**Debye temperature, shear modulus and maximum zone-centre phonon frequency without LO shift of crystals of space group Amm2**

Here we look at 13 crystals of space group Amm2. Their Debye temperature, shear modulus and maximum zone-centre phonon frequency without LO shift were calculated in SevenNet with SevenNet-l3i5, and the table below shows the results. Unlike the other columns, the mean atomic mass was not calculated but simply follows from the formula of each crystal.

```
crystal      mean atomic mass (u)  elastic Debye temperature (K)  shear modulus (GPa)  max. phonon at Γ, no LO shift (cm⁻¹)
Mg14SiAs                       28                          233.8                 7.92                                 234.7
Al4AsP3                        34                          453.9                38.45                                 403.5
CaZn3O4                        38                          313.0                22.18                                 557.0
KScSn2O6                       42                          432.0                48.58                                 718.3
Zn3CdO4                        47                          304.3                26.18                                 542.0
RuWO5                          52                          452.0                66.55                                 838.5
K2TaBiO6                       56                          432.2                66.60                                 714.4
Hf3NbO8                        63                          306.2                38.59                                 673.6
Ba2Fe4Se3S3                    69                          190.5                13.34                                 384.0
TaAlPb2O6                      72                          451.0                95.13                                 702.6
Mn3Ni3Sn2                      72                          308.4                42.48                                 296.3
ScTaPb2O6                      74                          301.7                41.36                                 709.2
Fe6Co2NiPt3                    91                          325.2                61.28                                 274.7
```

Of all the crystals here, Al4AsP3 has the highest Debye temperature (453.9 K), while Ba2Fe4Se3S3 has the lowest (190.5 K). As a rule, though not without exceptions, the crystals whose Debye temperature is higher are also those whose shear modulus is higher. Not every pair follows the trend. Compare Al4AsP3 and Fe6Co2NiPt3: the Debye temperature is 453.9 K for Al4AsP3 and 325.2 K for Fe6Co2NiPt3, while the shear modulus is 38.45 GPa and 61.28 GPa, so here the shear modulus is lower for the crystal whose Debye temperature is higher. With Debye temperatures of 453.9 K and 451.0 K, Al4AsP3 and TaAlPb2O6 are practically alike in this respect, but their shear moduli of 38.45 GPa and 95.13 GPa are clearly apart. Keep in mind that these calculations say nothing about whether every crystal here can be made, and some are known only on paper.